### Computed values for films that contain sulfur: mean nearest-neighbour distance and electron affinity

This table gives calculated values of the mean nearest-neighbour distance and electron affinity for 12 films that contain sulfur. The calculations were carried out with PBEsol in SIESTA.

```
crystal         crystal structure                    film  mean nearest-neighbour distance (Å)  electron affinity (eV)
CaCu2S2(11-20)              P-3m1                   3.8 Å                                 2.34                     2.2
CsSO2F(010)                  Pnma                  12.6 Å                                 1.87                     2.5
Zn2SeS(11-20)                 R3m                   3.9 Å                                 2.30                     2.9
PbSO3(010)                 P2_1/m                  10.6 Å                                 1.75                     3.1
Ba2ZrS4(100)               I4/mmm                   7.4 Å                                 2.66                     3.3
Pb2SeS(11-20)                R-3m                   8.5 Å                                 2.80                     3.4
Si4SO7(110)                     –  12 Å, S at the surface                                 1.66                     3.8
HgS(110)              zinc blende                  10.4 Å                                 2.51                     4.6
InCuTeS(11-20)                R3m                   6.3 Å                                 2.41                     4.7
VBS4(100)                     I-4                  10.1 Å                                 1.96                     5.1
NiS2(110)                    Pa-3                   3.9 Å                                 2.13                     5.2
TiSnS4(110)                     –   8 Å, S at the surface                                 2.40                     5.4
```

Knowing the electron affinity of a crystal in this table does not allow a reliable guess at its mean nearest-neighbour distance.